**Calculated densities of crystals that contain sodium**

The table lists the densities of 9 crystals that contain sodium, calculated with PBE in the unnamed plane-wave code. The column of mean atomic mass derives from composition alone.

| crystal | structure | mean atomic mass (u) | density (g/cm³) |
|---|---|---|---|
| KNa2Rh | P4/mmm | 47.0 | 2.55 |
| NaGa2 | P6/mmm | 54.1 | 4.20 |
| Na2I | I4/mmm | 57.6 | 2.54 |
| Na4TeC | P4/mmm | 38.6 | 2.43 |
| NaTi2 | cubic Laves | 39.6 | 3.04 |
| NaBe2 | P4/nmm | 13.7 | 1.11 |
| NaF | CsCl type | 21.0 | 2.96 |
| Na3Cl2 | Cmmm | 28.0 | 1.84 |
| NaTe2 | C2/m | 92.7 | 4.57 |

The highest density in the table belongs to NaTe2 (4.57 g/cm³), the lowest to NaBe2 (1.11 g/cm³). Where the density is higher, the mean atomic mass is mostly higher too. The trend does not hold for NaTi2 against Na2I. Although NaTi2 has a higher density, 3.04 g/cm³ compared with 2.54 g/cm³, its mean atomic mass of 39.6 u is lower than the 57.6 u of Na2I. With a volume per atom of 37.65 Å³ against 21.58 Å³ for NaTi2, Na2I is the less dense of the two. Its heavier atoms do not offset this. Density is the ratio of mean atomic mass to volume per atom. Likewise, the density of NaF is higher than that of Na4TeC (2.96 g/cm³ against 2.43 g/cm³), but its mean atomic mass, at 21.0 u, is lower than that of Na4TeC (38.6 u). The lower density of Na4TeC follows from the room its atoms occupy, 26.33 Å³ per atom against 11.76 Å³ for NaF. This outweighs their greater mass, since density is mean atomic mass divided by volume per atom.